We calculated the mean nearest-neighbour distance and surface energy of 14 films that contain sulfur with MACE-MPA-0+D3(BJ), using MACE. The results are collected in the table.

| crystal | crystal structure | film | mean nearest-neighbour distance (Å) | surface energy (J/m²) |
|---|---|---|---|---|
| Na2S(110) | antifluorite | 9.3 Å | 2.758 | 0.639 |
| AgBiS2(11-20) | R-3m | 6.0 Å | 2.659 | 0.805 |
| PbSbS2Br(100) | C2/m | 6.8 Å | 2.645 | 0.434 |
| Cd3Se2S(110) | Cmc2_1 | 8.5 Å | 2.564 | 0.427 |
| InS(010) | Pnnm | 21.3 Å | 2.551 | 0.845 |
| Hg5SeS4(100) | I-4m2 | 4.2 Å | 2.509 | 0.290 |
| ZrSnS4(110) | Imma | 7.6 Å | 2.498 | 0.605 |
| ZrS2(100) | Pca2_1 | 9.6 Å | 2.463 | 1.270 |
| ZnHgSeS(11-20) | P3m1 | 8.3 Å | 2.396 | 0.401 |
| Zn3Cd2Se2S3(11-20) | R3m | 8.0 Å | 2.371 | 0.512 |
| ZnHgS2(11-20) | R3m | 4.0 Å | 2.341 | 0.383 |
| ZnS(110) | zinc blende | 5.8 Å | 2.293 | 0.743 |
| Cu2GeS3(010) | Cc | 5.7 Å | 2.228 | 0.682 |
| LaSO(110) | Cmce | 8.0 Å | 2.201 | 1.208 |

- Of the crystals in the table, ZrS2(100) has the highest surface energy (1.270 J/m²) and Hg5SeS4(100) the lowest (0.290 J/m²).
- The surface energy does not follow the mean nearest-neighbour distance in any clear way here.
- Cd3Se2S(110) and InS(010) have nearly the same mean nearest-neighbour distance (2.564 Å and 2.551 Å) but clearly different surface energy (0.427 J/m² and 0.845 J/m²).